Below are 9 films with (001) faces. For each, the electron affinity and band gap were calculated with r2SCAN+D3(BJ), using VASP. The structures used here come from an earlier relaxation with PBEsol.

| crystal | crystal structure | film | electron affinity (eV) | band gap (eV) |
|---|---|---|---|---|
| SiO2(001) | P4_12_12 | 5.2 Å | 4.402 | 3.85 |
| MgZnO2(001) | – | 12 Å, Zn at the surface | 4.284 | 1.71 |
| ZnBi(001) | Pbca | 8.3 Å | 3.960 | 0.25 |
| SiGeSn(001) | C2/m | 16.0 Å, H-capped | 3.897 | 0.80 |
| Ba2SnO4(001) | I4/mmm | 19.9 Å | 0.832 | 3.08 |
| BaSeS3(001) | P2_1/m | 20.4 Å | 3.858 | 1.29 |
| CaMgSi(001) | Pnma | 16.5 Å | 2.384 | 0.24 |
| Mg2ZnCdO4(001) | – | 12 Å, Cd at the surface | 3.653 | 0.76 |
| RbCl(001) | rock salt | 6.5 Å | 0.757 | 5.57 |

The electron affinity reaches its maximum for SiO2(001) and its minimum for RbCl(001). The two values are 4.402 eV and 0.757 eV. In this table, the band gap and the electron affinity show no clear relation. Of the crystals listed, 3 contain zinc. Their mean electron affinity is 3.966 eV. The mean for the remainder is 2.688 eV.